The table below lists the mean nearest-neighbour distance, effective electron mass and minimum direct gap of 6 crystals that contain indium, all calculated with r2SCAN+rVV10 in the unnamed code.

| crystal | mean nearest-neighbour distance (Å) | electron mass (mₑ) | minimum direct gap (eV) |
|---|---|---|---|
| TaInSn2O6 (P4/mmm) | 2.1407 | 0.3 | 2.079 |
| ScIn2Cu3O6 (C2/m) | 1.9057 | 0.6 | 1.406 |
| Al3GaInP5 (R3m) | 2.3762 | 0.4 | 1.743 |
| InSe (P6_3/mmc) | 2.6435 | 0.1 | 0.850 |
| TaInGe2O6 (P4/mmm) | 2.1117 | 0.3 | 1.970 |
| Al2In4As5P (P3m1) | 2.5167 | 0.1 | 0.856 |

The mean nearest-neighbour distance and the effective electron mass tend to move in opposite directions: where the mean nearest-neighbour distance is larger, the effective electron mass is mostly smaller. The tendency does not hold for every pair. Al3GaInP5 has the larger mean nearest-neighbour distance (2.3762 Å against 2.1117 Å for TaInGe2O6), yet its effective electron mass of 0.4 mₑ is larger than that of TaInGe2O6, at 0.3 mₑ.